Computed bulk modulus, electronic permittivity and volume per atom for crystals that contain sodium

The bulk modulus, electronic permittivity and volume per atom given here for 14 crystals that contain sodium are results of PBEsol calculations run in VASP 6.6.1.

```
crystal     structure  bulk modulus (GPa)  electronic relative permittivity  volume per atom (Å³)
NaLi3H4         Pm-3m                32.6                               4.0                   9.6
NaNbN2           R-3m               140.2                              10.7                  11.8
NaScF4           R-3m                66.5                               2.4                  12.1
K2NaAlF6        Fm-3m                50.3                               2.0                  13.4
Na6SO5             P3                43.5                               2.8                  13.9
NaTa3O8          Pmmn                68.1                               3.9                  14.3
NaLi2As       Heusler                35.9                               7.9                  16.2
NaLuS2           R-3m                51.6                               5.5                  21.2
Na3YIn2S6        C2/m                49.9                               5.9                  21.2
Cs2NaF3         P-3m1                28.5                               2.4                  21.3
Na3AsS4       P-42_1c                25.4                               4.8                  21.4
Na8SeS3         Pm-3m                28.9                               3.7                  23.5
Na3CaLaSe4      P-43m                33.9                               4.4                  32.1
Na3AsS4         P-43m                 8.7                               2.3                  39.8
```

The volume per atom tends to fall as the bulk modulus rises across the table. Compared with NaLi3H4, NaLuS2 goes against the tendency. Its bulk modulus is higher (51.6 GPa against 32.6 GPa), but its volume per atom is larger (21.2 Å³ against 9.6 Å³). Crystals that contain arsenic, 3 in number, have a mean bulk modulus of 23.3 GPa, while the rest average 54.0 GPa. NaNbN2 has the highest bulk modulus in the set, 140.2 GPa, while Na3AsS4 (P-43m) has the lowest bulk modulus, 8.7 GPa.